For 11 crystals that contain antimony, the bulk modulus, Young's modulus and formation energy given below were obtained from MACE-MPA-0 calculations performed with MACE.

```json
[
  {"crystal": "Al2B2SbP3 (Fmm2)", "bulk modulus (GPa)": 87.13, "Young's modulus (GPa)": 95.23, "formation energy (eV/atom)": -0.1178},
  {"crystal": "Gd2YSbC (P4/mmm)", "bulk modulus (GPa)": 73.31, "Young's modulus (GPa)": 87.08, "formation energy (eV/atom)": -0.6570},
  {"crystal": "Al2InBSb2AsP (Pmm2)", "bulk modulus (GPa)": 63.17, "Young's modulus (GPa)": 66.67, "formation energy (eV/atom)": -0.0077},
  {"crystal": "AlInSbP (P-4m2)", "bulk modulus (GPa)": 57.98, "Young's modulus (GPa)": 67.12, "formation energy (eV/atom)": -0.2187},
  {"crystal": "AlGa2BSb4 (Pm)", "bulk modulus (GPa)": 57.71, "Young's modulus (GPa)": 68.22, "formation energy (eV/atom)": 0.0511},
  {"crystal": "Ga6Sb3As2P (P31m)", "bulk modulus (GPa)": 55.86, "Young's modulus (GPa)": 75.03, "formation energy (eV/atom)": -0.2295},
  {"crystal": "AuBi2Sb2 (Aea2)", "bulk modulus (GPa)": 55.77, "Young's modulus (GPa)": 11.23, "formation energy (eV/atom)": 0.0526},
  {"crystal": "Al2GaSb2As (Imm2)", "bulk modulus (GPa)": 54.07, "Young's modulus (GPa)": 69.36, "formation energy (eV/atom)": -0.2300},
  {"crystal": "GaIn2Sb3 (C222_1)", "bulk modulus (GPa)": 43.49, "Young's modulus (GPa)": 52.62, "formation energy (eV/atom)": -0.1317},
  {"crystal": "InBiSbAs (R3m)", "bulk modulus (GPa)": 43.18, "Young's modulus (GPa)": 32.52, "formation energy (eV/atom)": 0.0640},
  {"crystal": "BaSrSb (Imm2)", "bulk modulus (GPa)": 26.35, "Young's modulus (GPa)": 39.05, "formation energy (eV/atom)": -0.8357}
]
```

Among the crystals considered, Al2B2SbP3 has the highest Young's modulus (95.23 GPa) and AuBi2Sb2 the lowest (11.23 GPa). There is a tendency for the Young's modulus to increase along with the bulk modulus: crystals with a higher bulk modulus mostly have a higher Young's modulus. One departure from the trend involves Al2InBSb2AsP and Ga6Sb3As2P: Al2InBSb2AsP has the higher bulk modulus of the two (63.17 GPa versus 55.86 GPa) but the lower Young's modulus (66.67 GPa versus 75.03 GPa). The mean Young's modulus is 76.01 GPa for the 4 crystals that contain phosphorus and 51.44 GPa for the rest of the set.